The table lists the band gaps of 13 crystals of space group P3m1, calculated with r2SCAN in the unnamed plane-wave code. Only the mean atomic mass is taken directly from the formula.

| crystal | band gap (eV) | mean atomic mass (u) |
|---|---|---|
| Al2BN3 | 3.67 | 18 |
| MgO | 4.28 | 20 |
| GaAl3N4 | 3.91 | 26 |
| GaAlN2 | 3.39 | 31 |
| Al2InN3 | 1.59 | 35 |
| MgZn7O8 | 1.54 | 38 |
| GaN | 0.00 | 42 |
| Ga7InN8 | 1.87 | 45 |
| InGa3N4 | 1.07 | 48 |
| InGaN2 | 0.67 | 53 |
| SiGe5 | 0.64 | 65 |
| GaIn2P3 | 0.95 | 65 |
| PbI2 | 2.77 | 154 |

- The band gap ranges from 0.00 eV for GaN to 4.28 eV for MgO.
- Where the band gap is larger, the mean atomic mass is mostly lower.
- The tendency does not hold for PbI2 and GaN: the band gap of PbI2 is larger (2.77 eV against 0.00 eV), but its mean atomic mass, 154 u, is higher than that of GaN, 42 u.
- Averaged over the 4 crystals that contain aluminium, the band gap is 3.14 eV, against 1.53 eV for the rest.